### Change in volume per atom and distance to the site's neighbours across point defects in crystals that contain silicon

What follows are the calculated change in volume per atom and distance to the site's neighbours of 10 point defects in crystals that contain silicon. The method was MACE-MPA-0, and the program was MACE 0.3.16.

```
crystal   crystal structure                                                                defect  change in volume (%)  mean distance to neighbours (Å)
WMoSi3Ge               P4mm                                            Pb-doped, cell of 24 atoms                 5.018                           2.8178
Ni3PdSi4                 Pm                                                              8.33% Zn                 1.496                           2.6048
Si                     Cmcm                                            Fe-doped, cell of 36 atoms                -2.411                           2.2873
SiO2                 C222_1                                                              12.5% As                 9.139                           2.3312
Sr2Si                  Pnma                                                               12.5% P                -0.390                           3.3902
TiSi                   Pnma                                                              12.5% Ge                 1.161                           2.6103
SiC                wurtzite  As-doped, +1.5% biaxial strain in the (0001) plane, cell of 36 atoms                 1.943                           2.2428
Ge2SiN4              spinel                                            In-doped, cell of 28 atoms                 2.916                           2.1653
Ca2SiO4              I4/mmm                                                              2.78% Se                 5.361                           2.2664
Ta2Si3C5               P3m1                                                                  5% B                 0.400                           2.0965
```

In this table, the change in volume per atom and the distance to the site's neighbours show no clear relation. The distance to the site's neighbours is largest for Sr2Si with 12.5% P (3.3902 Å) and smallest for Ta2Si3C5 with 5% B (2.0965 Å).